Oxygen-doped crystals: calculated maximum gap near the Fermi level, change in volume per atom and substitution energy

This table lists 7 oxygen-doped crystals together with their maximum gap near the Fermi level, change in volume per atom and substitution energy, each computed with PBE as implemented in GPAW 26.7.0.

<table>
<tr><th>crystal</th><th>crystal structure</th><th>defect</th><th>max. gap near the Fermi level (eV)</th><th>change in volume (%)</th><th>substitution energy (eV)</th></tr>
<tr><td>Si3Ge3N8</td><td>Imm2</td><td>O-doped, cell of 28 atoms</td><td>2.119</td><td>1.24</td><td>-0.787</td></tr>
<tr><td>ZnGeN2</td><td>R3m</td><td>O-doped, cell of 28 atoms</td><td>0.202</td><td>1.88</td><td>-1.239</td></tr>
<tr><td>Ge5SnN8</td><td>R-3m</td><td>O-doped, cell of 28 atoms</td><td>0.537</td><td>1.73</td><td>-1.731</td></tr>
<tr><td>Ge3N4</td><td>P6_3/m</td><td>O-doped, cell of 28 atoms</td><td>1.195</td><td>1.79</td><td>-0.779</td></tr>
<tr><td>Si3N4</td><td>I-43d</td><td>O-doped, cell of 28 atoms</td><td>3.570</td><td>0.98</td><td>0.751</td></tr>
<tr><td>BN</td><td>wurtzite</td><td>O-doped, cell of 36 atoms</td><td>5.075</td><td>0.70</td><td>3.081</td></tr>
<tr><td>Si2GeN4</td><td>R3m</td><td>O-doped, cell of 28 atoms</td><td>1.740</td><td>1.60</td><td>-0.761</td></tr>
</table>

Of the crystals considered, O-doped ZnGeN2 has the largest change in volume per atom, at 1.88 %, whereas O-doped BN has the smallest, at 0.70 %. In broad terms, the change in volume per atom tends to be smaller where the maximum gap near the Fermi level is larger. One exception is O-doped Ge3N4 relative to O-doped Ge5SnN8. The maximum gap near the Fermi level is 1.195 eV for O-doped Ge3N4 and 0.537 eV for O-doped Ge5SnN8, but the change in volume per atom of O-doped Ge3N4, 1.79 %, is larger than the 1.73 % of O-doped Ge5SnN8. Energies are quoted for neutral defects, with the pure elements serving as the reference for exchanged atoms.